Volume per atom, density and band gap were calculated for 7 crystals of space group I-42d that contain phosphorus with PBE in VASP and are collected below. Mean atomic mass: taken from the formula, not computed.

```
crystal  mean atomic mass (u)  volume per atom (Å³)  density (g/cm³)  band gap (eV)
BP2                        24                  13.2             3.05            0.0
Ga2PN                      46                  15.8             4.86            1.1
ZnSiP2                     39                  19.3             3.34            1.4
ZnGeP2                     50                  20.5             4.05            1.1
CdSiP2                     51                  21.7             3.88            1.4
ZnSnP2                     62                  23.2             4.39            0.7
P                          31                  24.9             2.06            1.6
```

Crystals with a higher density mostly have a higher mean atomic mass as well. Ga2PN vs CdSiP2: the density of Ga2PN is higher (4.86 g/cm³ vs 3.88 g/cm³), its mean atomic mass lower (46 u vs 51 u). Contrary to the trend. Density of CdSiP2 is below that of Ga2PN while its atoms are heavier. Explanation: more volume per atom, 21.7 Å³ for CdSiP2 and 15.8 Å³ for Ga2PN.